This table contains calculated values of volume per atom and density for 10 crystals that contain lead. The calculations used PET-OMat-S+D3(BJ) and were carried out in UPET 0.3.1. Mean atomic mass is listed for reference. It is determined by the formula and not by the calculations.

| crystal | structure | volume per atom (Å³) | density (g/cm³) | mean atomic mass (u) |
|---|---|---|---|---|
| CaTi2PbO6 | P4/mmm | 11.89 | 6.13 | 44 |
| ZnPbO3 | R-3 | 12.57 | 8.47 | 64 |
| PbZrO3 | Cmcm | 14.18 | 8.11 | 69 |
| Mg2PbBr6 | R3m | 28.93 | 4.69 | 82 |
| PbBi6Te10 | R-3m | 33.72 | 7.93 | 161 |
| HgPbSe2 | P-6m2 | 33.85 | 6.94 | 141 |
| CsRbPb2Cl6 | P4/mmm | 36.14 | 3.88 | 85 |
| CsRbPb2Br6 | P4/mmm | 41.38 | 4.46 | 111 |
| CsPbI3 | P4/mbm | 48.01 | 4.99 | 144 |
| CsRbPb2I6 | P4/mmm | 49.66 | 4.66 | 139 |

- Of all entries, CsRbPb2I6 has the largest volume per atom, 49.66 Å³, and CaTi2PbO6 the smallest, 11.89 Å³.
- On the whole, volume per atom follows mean atomic mass. Entries with a higher mean atomic mass mostly show a larger volume per atom.
- PbBi6Te10 and CsRbPb2Br6 deviate from this tendency. PbBi6Te10 has the higher mean atomic mass of the two (161 u against 111 u), yet its volume per atom is smaller than that of CsRbPb2Br6 (33.72 Å³ against 41.38 Å³).
- The mean atomic mass is almost equal for HgPbSe2 (141 u) and CsRbPb2I6 (139 u). The volume per atom, however, differs clearly: 33.85 Å³ against 49.66 Å³.
- Splitting the table into the 3 crystals that contain oxygen and the remainder gives mean volumes per atom of 12.88 Å³ and 38.81 Å³, respectively.